Crystals of three elements: calculated Poisson's ratio, shear modulus, volume per atom and elastic constant C11

I ran LDA calculations in CP2K 2026.2 for 7 crystals of three elements, and the table gives the Poisson's ratio, shear modulus, volume per atom and elastic constant C11 that came out of them.

```
crystal          Poisson's ratio  shear modulus (GPa)  volume per atom (Å³)  C11 (GPa)
MgZnTe2 (R3m)             0.3247                   18                  30.1       72.5
ZnSeO4 (I4_1/a)           0.3212                   23                  11.4      170.4
KSbO3 (R-3)               0.3010                   36                  15.1      176.8
AlInO3 (R3c)              0.2566                  108                  10.0      394.4
Sc3InB (Pm-3m)            0.2322                   57                  19.2      167.6
MoSeS (R3m)               0.2233                   42                  18.1      222.2
SiSeS (P3m1)              0.2201                   31                  19.0      192.8
```

The largest volume per atom in the table belongs to MgZnTe2, at 30.1 Å³, and the smallest to AlInO3, at 10.0 Å³. On the whole, the elastic constant C11 is lower where the volume per atom is larger, though not in every case.

The tendency does not hold for MoSeS and ZnSeO4. The volume per atom of MoSeS is 18.1 Å³ and that of ZnSeO4 is 11.4 Å³, but the elastic constant C11 of MoSeS, 222.2 GPa, is higher than the 170.4 GPa of ZnSeO4. Averaged over the 3 crystals that contain oxygen, the volume per atom is 12.2 Å³, compared with 21.6 Å³ for the remaining crystals.